# Crystals of space group C222 that contain gold: computed lattice parameter b, mean nearest-neighbour distance and density

Using VASP 6.6.1 with PBEsol, the lattice parameter b, mean nearest-neighbour distance and density were calculated for 9 crystals of space group C222 that contain gold, and the table below gives the values. Unlike the other columns, the mean atomic mass is not calculated but follows directly from the formula. Whether all of these crystals can actually be made is not shown by calculations of this kind, and some of them exist only on paper.

| crystal | b (Å) | mean nearest-neighbour distance (Å) | density (g/cm³) | mean atomic mass (u) |
|---|---|---|---|---|
| AuSn8Sb | 12.005 | 2.9039 | 7.9 | 127 |
| Na4AuPd3Pb4 | 10.328 | 2.8786 | 8.9 | 120 |
| AgAuSn8 | 11.683 | 2.8595 | 8.4 | 125 |
| In8AgAu | 11.820 | 2.8331 | 8.4 | 122 |
| AuPtSn8 | 11.580 | 2.7999 | 9.2 | 134 |
| CoAuSn8 | 11.311 | 2.6851 | 8.6 | 121 |
| Sr2AuPd3Ge4 | 10.202 | 2.6770 | 8.2 | 98 |
| AuPtGe8 | 10.453 | 2.5976 | 8.9 | 97 |
| Ca2AuPd3Si4 | 9.826 | 2.5652 | 6.8 | 71 |

Among these crystals, the largest lattice parameter b belongs to AuSn8Sb (12.005 Å) and the smallest lattice parameter b to Ca2AuPd3Si4 (9.826 Å). On the whole, a larger lattice parameter b goes with a higher mean atomic mass in this table. In8AgAu and AuPtSn8 run against this tendency: the lattice parameter b of In8AgAu is larger (11.820 Å against 11.580 Å), yet its mean atomic mass is lower (122 u against 134 u).